## Change in volume per atom and distance to the site's neighbours of point defects in crystals that contain selenium

Here are 6 point defects in crystals that contain selenium. The change in volume per atom and distance to the site's neighbours in each row come from MACE-MPA-0+D3(BJ) calculations run in MACE.

| crystal | crystal structure | defect | change in volume (%) | mean distance to neighbours (Å) |
|---|---|---|---|---|
| In4Te2SeS | P3m1 | Bi-doped, cell of 32 atoms | 0.659 | 2.88 |
| WMoSe4 | P-3m1 | 16.7% Bi | 2.051 | 2.79 |
| In2SeS | P-6m2 | 25% Cd | 0.928 | 2.60 |
| W2Te2SeS | P3m1 | P-doped, cell of 24 atoms | 0.376 | 2.41 |
| MoSeS | P3m1 | 25% V | -0.038 | 2.37 |
| HfPt3Te4Se4 | P3m1 | P-doped, cell of 36 atoms | -2.144 | 2.36 |

Crystals with a larger change in volume per atom mostly have a larger distance to the site's neighbours too. Compare WMoSe4 with 16.7% Bi and Bi-doped In4Te2SeS. The change in volume per atom of WMoSe4 with 16.7% Bi is larger, 2.051 % against 0.659 %, but its distance to the site's neighbours is smaller: 2.79 Å against 2.88 Å. The distance to the site's neighbours ranges from 2.36 Å for P-doped HfPt3Te4Se4 up to 2.88 Å for Bi-doped In4Te2SeS.